For 15 point defects in crystals that contain indium, the change in volume per atom and distance to the site's neighbours given below were obtained from MACE-MPA-0 calculations performed in MACE 0.3.16.

```
crystal     crystal structure                      defect  change in volume (%)  mean distance to neighbours (Å)
GaInAsP                    Cm                    11.1% Si                 0.244                             2.51
AlGaIn2O6               P-6m2  Zn-doped, cell of 40 atoms                 1.592                             2.06
GaInSb2                  P3m1                      25% Sn                 0.114                             2.79
Sc3InN4                P4/mmm  Cd-doped, cell of 32 atoms                 0.766                             2.37
AlGaIn2P4                 R3m                    6.25% Te                 1.623                             2.78
La6In2CO               P4/mmm                    3.33% Ba                 0.864                             2.86
In7Ag4Bi                 Amm2                    14.3% Cd                -1.135                             3.44
InAgAsCl                 P3m1                    11.1% Zn                -1.070                             2.46
SrZrIn6                P4/mmm                    16.7% Al                -3.564                             3.22
Sc3Ga2InN6               P3m1   S-doped, cell of 48 atoms                 2.424                             2.39
InGaZnO4                  R3m  Mn-doped, cell of 28 atoms                 0.942                             2.10
Mg3InAg4                 R-3m  Cu-doped, cell of 32 atoms                -0.892                             3.05
Th3In5                   Cmcm  Hg-doped, cell of 32 atoms                -0.178                             3.27
GaInAsN                  P3m1   P-doped, cell of 32 atoms                -0.747                             2.45
Sc4In3N7                 C2/m                    8.33% Pb                 1.074                             2.42
```

For the majority of entries, a larger change in volume per atom is accompanied by a smaller distance to the site's neighbours. The tendency does not hold for AlGaIn2P4 with 6.25% Te relative to Cd-doped Sc3InN4: with 1.623 % against 0.766 %, AlGaIn2P4 with 6.25% Te has the larger change in volume per atom, but its distance to the site's neighbours of 2.78 Å is larger than that of Cd-doped Sc3InN4, 2.37 Å. Another exception is found in La6In2CO with 3.33% Ba relative to P-doped GaInAsN: the change in volume per atom is larger for La6In2CO with 3.33% Ba (0.864 % versus -0.747 %), whereas the distance to the site's neighbours is larger for La6In2CO with 3.33% Ba (2.86 Å versus 2.45 Å). Although the change in volume per atom of Zn-doped AlGaIn2O6 (1.592 %) is close to that of AlGaIn2P4 with 6.25% Te (1.623 %), the distance to the site's neighbours is 2.06 Å for Zn-doped AlGaIn2O6 and 2.78 Å for AlGaIn2P4 with 6.25% Te.